## Computed values of substitution energy, gap between filled and empty levels, change in volume per atom and distance to the site's neighbours, point defects in crystals that contain magnesium

Listed below are the substitution energy, gap between filled and empty levels, change in volume per atom and distance to the site's neighbours of 10 point defects in crystals that contain magnesium, as calculated with HSE06 in the unnamed plane-wave code.

```
crystal      crystal structure                      defect  substitution energy (eV)  gap between filled and empty levels (eV)  change in volume (%)  mean distance to neighbours (Å)
MgCu2SiSe4              Pmn2_1   S-doped, cell of 32 atoms                      -0.3                                       2.2                  -1.0                            2.323
Mg3Pb4Se4S3                R3m  Sb-doped, cell of 42 atoms                       2.5                                       0.0                   0.7                            2.981
MgCd5S6                   P3m1  Se-doped, cell of 36 atoms                       0.1                                       2.3                   0.7                            2.635
MgSe               zinc blende  Ge-doped, cell of 54 atoms                       3.3                                       2.1                   0.7                            2.707
MgHgS2                      Cm  Cd-doped, cell of 32 atoms                       1.6                                       1.9                   0.8                            2.542
MgGa2SiN4                I-42m  In-doped, cell of 40 atoms                       1.5                                       4.0                   1.6                            2.110
MgCu2GeTe4               I-42m  Cd-doped, cell of 32 atoms                       0.3                                       0.0                   2.8                            2.811
MgAl2O4                   Cmcm   P-doped, cell of 70 atoms                       9.7                                       2.4                   3.0                            2.249
MgSiN2                  Pna2_1  Sb-doped, cell of 32 atoms                       6.9                                       1.2                   3.6                            2.397
MgSiO3                    Pnma   S-doped, cell of 40 atoms                       6.5                                       6.0                   4.5                            2.189
```

Averaged over the 4 crystals that contain silicon, the gap between filled and empty levels is 3.4 eV. For the remaining crystals the mean is 1.4 eV. In most cases, the crystal with the larger distance to the site's neighbours has the smaller gap between filled and empty levels. Se-doped MgCd5S6 and Sb-doped MgSiN2 go against this tendency. With a distance to the site's neighbours of 2.635 Å, Se-doped MgCd5S6 is above Sb-doped MgSiN2 (2.397 Å), while the gap between filled and empty levels of Se-doped MgCd5S6, 2.3 eV, is larger than that of Sb-doped MgSiN2, 1.2 eV. All defects here are neutral. Their energies refer to atoms exchanged with the pure elements.